### Table of density of states near the Fermi level, change in volume per atom and distance to the site's neighbours for point defects in crystals that contain antimony

This exercise uses 6 point defects in crystals that contain antimony. Their density of states near the Fermi level, change in volume per atom and distance to the site's neighbours come from calculations with r2SCAN in the unnamed plane-wave code.

```
crystal,crystal structure,defect,DOS within 0.4 eV of the Fermi level (states/eV per atom),change in volume (%),mean distance to neighbours (Å)
In4Ag3Sb,Pm,16.7% Pb,0.353,4.32,3.1688
Ga2BiSb,R3m,25% Te,0.182,1.26,2.7833
Ga7Sb6As,R3m,5.56% Se,0.084,-0.07,2.6242
GaIn3Sb2As2,Pm,12.5% Sn,0.356,-0.24,2.8872
Nb3Sb,Pm-3n,"As-doped, cell of 32 atoms",0.657,-1.02,2.8973
In3TlBi3Sb,Amm2,8.33% Zn,0.373,-1.17,2.8848
```

Crystals with a larger change in volume per atom mostly have a lower density of states near the Fermi level. The trend fails for In4Ag3Sb with 16.7% Pb and Ga7Sb6As with 5.56% Se. Their change in volume per atom values are 4.32 % and -0.07 %. Their density of states near the Fermi level values are 0.353 states/eV per atom and 0.084 states/eV per atom. The density of states near the Fermi level of In4Ag3Sb with 16.7% Pb is higher, although its change in volume per atom is larger. In4Ag3Sb with 16.7% Pb has the largest change in volume per atom in the table, 4.32 %. The smallest change in volume per atom belongs to In3TlBi3Sb with 8.33% Zn, with -1.17 %.